**Crystals of space group P6/mmm that contain nitrogen and their volume per atom and lattice parameter c**

Calculations with LDA in VASP 6.6.1 gave the volume per atom and lattice parameter c of 9 crystals of space group P6/mmm that contain nitrogen. The table shows the results. Unlike the other columns, the mean atomic mass is not computed. It is fixed by the formula.

| crystal | mean atomic mass (u) | volume per atom (Å³) | c (Å) |
|---|---|---|---|
| K2Zn3TeN2 | 53.74 | 24.0 | 5.8274 |
| Zn3Tl2TeN2 | 95.06 | 24.0 | 5.8929 |
| Rb2Zn3TeN2 | 65.34 | 25.7 | 6.1695 |
| Cs2Co3SN2 | 62.84 | 24.2 | 6.4413 |
| Cs2Zn3TeN2 | 77.20 | 27.8 | 6.5640 |
| Cs2Cd3SN2 | 82.89 | 33.0 | 6.5872 |
| Cs2Mg3SN2 | 49.85 | 30.2 | 6.6229 |
| Cs2Zn3SN2 | 65.25 | 27.2 | 6.6346 |
| Cs2Zn3N2O | 63.25 | 26.9 | 6.6882 |

The lattice parameter c and the volume per atom tend to rise together. A larger lattice parameter c usually goes with a larger volume per atom. Cs2Zn3N2O and Cs2Cd3SN2 go against this trend. Cs2Zn3N2O has the larger lattice parameter c of the two, 6.6882 Å against 6.5872 Å. Yet its volume per atom is smaller: 26.9 Å³ against 33.0 Å³. In the series K2Zn3TeN2 5.8274 Å, Rb2Zn3TeN2 6.1695 Å, Cs2Zn3TeN2 6.5640 Å, one element moves down its group. The lattice parameter c increases with each step. A mean lattice parameter c of 6.5897 Å holds for the 6 crystals that contain caesium. The other crystals have a mean lattice parameter c of 5.9633 Å.